The table lists 18 films with (0001) faces. For each crystal it gives the band gap, ionisation energy and electron affinity. All values were calculated with HSE06@PBE in GPAW. A separate relaxation with PBEsol gave the crystal structures.

```
crystal         crystal structure                               film  band gap (eV)  ionisation energy (eV)  electron affinity (eV)
Rb3Sb(0001)              P6_3/mmc                              5.6 Å          0.769                    2.40                    1.63
CaMg2Bi2(0001)              P-3m1                              7.6 Å          1.311                    4.17                    2.86
CaMg2Sb2(0001)                  –             8 Å, Mg at the surface          2.260                    4.32                    2.06
Y2O3(0001)                   R-3c                             12.4 Å          3.680                    4.64                    0.96
SiSn(0001)               P6_3/mmc                   20.7 Å, H-capped          0.947                    4.74                    3.80
SiGe(0001)               P6_3/mmc                   12.8 Å, H-capped          1.541                    4.86                    3.32
Si(0001)                 P6_3/mmc                    9.5 Å, H-capped          1.492                    4.95                    3.45
Si3Br(0001)                     –  10 Å, H-capped, Br at the surface          1.321                    5.47                    4.14
Ga2Se3(0001)               P6_122                             12.8 Å          1.967                    6.34                    4.37
MgSnO3(0001)                  R-3                             14.1 Å          4.590                    7.44                    2.85
LiNbO3(0001)                  R-3                              4.7 Å          6.050                    7.81                    1.76
Al2O3(0001)                  R-3c                             13.0 Å          6.576                    7.91                    1.33
AlGaO3(0001)                  R-3                             17.7 Å          5.601                    7.94                    2.34
Si7S2O12(0001)                  –             13 Å, S at the surface          4.290                    7.98                    3.69
SnO2(0001)                 P3_221                              8.3 Å          3.381                    8.75                    5.37
SiO2(0001)                 P3_121                              5.4 Å          5.423                    9.64                    4.21
GeO2(0001)                 P3_221                             19.0 Å          5.277                    9.76                    4.48
CO2(0001)                       –              8 Å, O at the surface          7.586                   10.64                    3.06
```

The largest band gap belongs to CO2(0001), with 7.586 eV. The smallest belongs to Rb3Sb(0001), with 0.769 eV. The band gap mostly grows with the ionisation energy. A few crystals may break this pattern. Compare Si3Br(0001) with CaMg2Sb2(0001). The ionisation energy is higher for Si3Br(0001), at 5.47 eV against 4.32 eV. The band gap of Si3Br(0001), 1.321 eV, is nevertheless smaller than that of CaMg2Sb2(0001), 2.260 eV. Split the table by whether the crystals contain oxygen. The 10 that do have a mean band gap of 5.245 eV. The rest have 1.451 eV.